**Results for crystals that contain carbon: elastic constant C11, volume per atom and shear modulus**

Below are calculated values of elastic constant C11, volume per atom and shear modulus for 6 crystals that contain carbon. All calculations used PBE in GPAW 26.7.0.

```
crystal    structure  C11 (GPa)  volume per atom (Å³)  shear modulus (GPa)
Hf2TaNbC4     P4/mmm      540.5                 11.86                206.6
Hf4C3N         Pm-3m      535.4                 12.41                193.1
ZrAlC2        P4/mmm      346.1                 11.75                101.6
SiSnC2        P6_3mc      322.0                 13.35                114.3
SnC         wurtzite      254.7                 16.33                 87.8
Sc3PbC         Pm-3m      211.1                 18.92                 77.4
```

The volume per atom is largest for Sc3PbC, at 18.92 Å³, and smallest for ZrAlC2, at 11.75 Å³. Crystals with a higher elastic constant C11 mostly have a smaller volume per atom. Hf2TaNbC4 departs from the tendency relative to ZrAlC2: a higher elastic constant C11 (540.5 GPa against 346.1 GPa) with a larger volume per atom (11.86 Å³ against 11.75 Å³).